This table gives 9 point defects in crystals that contain nitrogen with their change in volume per atom and distance to the site's neighbours, calculated in MACE with MACE-MPA-0.

| crystal | crystal structure | defect | change in volume (%) | mean distance to neighbours (Å) |
|---|---|---|---|---|
| Hf3TiN4 | C2/m | Zr-doped, +1.5% biaxial strain in the (010) plane, cell of 32 atoms | 0.2 | 2.303 |
| Hf4CN3 | Cmmm | 8.33% B | 1.2 | 2.294 |
| AlGaPN | P3m1 | 25% O, +0.8% biaxial strain in the (0001) plane | 0.4 | 2.114 |
| AlN | wurtzite | Sn-doped, cell of 48 atoms | 2.5 | 2.079 |
| Hf3Si3N8 | C2 | Ga-doped, cell of 28 atoms | 2.6 | 2.045 |
| AlGaAsN | P3m1 | 25% Zn | −2.0 | 1.986 |
| Cu2NF | P-4m2 | 12.5% C | −0.5 | 1.898 |
| Al3BN4 | Cmc2_1 | Ge-doped, cell of 64 atoms | 2.0 | 1.884 |
| Si5GeN8 | Pm | O-doped, cell of 42 atoms | 0.3 | 1.846 |

The largest change in volume per atom belongs to Ga-doped Hf3Si3N8 (2.6 %), the smallest change in volume per atom to AlGaAsN with 25% Zn (−2.0 %). No clear relation between distance to the site's neighbours and change in volume per atom shows in this table. Cu2NF with 12.5% C and Ge-doped Al3BN4 have nearly equal distance to the site's neighbours (1.898 Å, 1.884 Å) but clearly different change in volume per atom (−0.5 %, 2.0 %).